The Poisson's ratio, transverse speed of sound and elastic constant C44 of crystals that contain caesium

For 6 crystals that contain caesium we tabulate the Poisson's ratio, transverse speed of sound and elastic constant C44. These are computed results, obtained with optB88-vdW using CP2K.

\begin{tabular}{lrrr}
\hline
crystal & Poisson's ratio & transverse speed of sound (km/s) & C44 (GPa) \\
\hline
CsBiS2 (R-3m) & 0.266 & 2.038 & 27.7 \\
CsLaTe2 (R-3m) & 0.264 & 1.760 & 19.2 \\
Cs2PtI6 (Fm-3m) & 0.282 & 1.156 & 9.8 \\
Cs2HfI6 (Fm-3m) & 0.277 & 1.186 & 9.7 \\
Cs2SnI6 (Fm-3m) & 0.303 & 1.150 & 9.3 \\
CsRbICl (P4mm) & 0.307 & 1.233 & 2.1 \\
\hline
\end{tabular}

- The Poisson's ratio and the elastic constant C44 tend to move in opposite directions: a higher Poisson's ratio mostly goes with a lower elastic constant C44.
- Compare CsBiS2 with CsLaTe2. The Poisson's ratio is 0.266 for CsBiS2 and 0.264 for CsLaTe2, so CsBiS2 has the higher Poisson's ratio, but its elastic constant C44 is higher: 27.7 GPa against 19.2 GPa.
- The Poisson's ratio ranges from 0.264 for CsLaTe2 up to 0.307 for CsRbICl.